**Transverse speed of sound and estimated Vickers hardness of crystals that contain silicon**

Using PET-OMat-S in UPET, we computed the transverse speed of sound and estimated Vickers hardness of 14 crystals that contain silicon. The table summarizes what came out.

| crystal | transverse speed of sound (km/s) | estimated Vickers hardness (GPa) |
|---|---|---|
| SiC2 (P3m1) | 7.878 | 30.02 |
| SiC (wurtzite) | 7.668 | 28.15 |
| Si4GeC5 (P3m1) | 6.808 | 26.33 |
| Si4GeC5 (I-4) | 6.785 | 26.20 |
| Si3C (Cmcm) | 5.436 | 11.86 |
| Si9C (Imm2) | 5.217 | 10.04 |
| SiGe5N8 (I-4) | 4.519 | 16.27 |
| Si12SnC3 (P3m1) | 4.341 | 8.52 |
| SiGe5C2 (P-42m) | 3.416 | 8.89 |
| Si3GeSnC (Cm) | 3.033 | 5.76 |
| Si2Ge7Sn (Imm2) | 2.972 | 6.24 |
| Si3Ge3Sn2 (Pm) | 2.886 | 5.55 |
| SiSn (wurtzite) | 2.824 | 5.24 |
| SiGe2Sn3C2 (Cmm2) | 1.722 | 2.51 |

The transverse speed of sound spans a range from 1.722 km/s for SiGe2Sn3C2 up to 7.878 km/s for SiC2. In most rows, a higher transverse speed of sound is paired with a higher estimated Vickers hardness. Treat this as a tendency, not a rule. A counterexample: Si3C (transverse speed of sound 5.436 km/s, estimated Vickers hardness 11.86 GPa) and SiGe5N8 (transverse speed of sound 4.519 km/s, estimated Vickers hardness 16.27 GPa). The transverse speed of sound of Si3C is higher, yet its estimated Vickers hardness is lower. Splitting the table by whether the crystals contain tin gives a mean transverse speed of sound of 2.963 km/s for those 6 crystals and 5.966 km/s for the rest.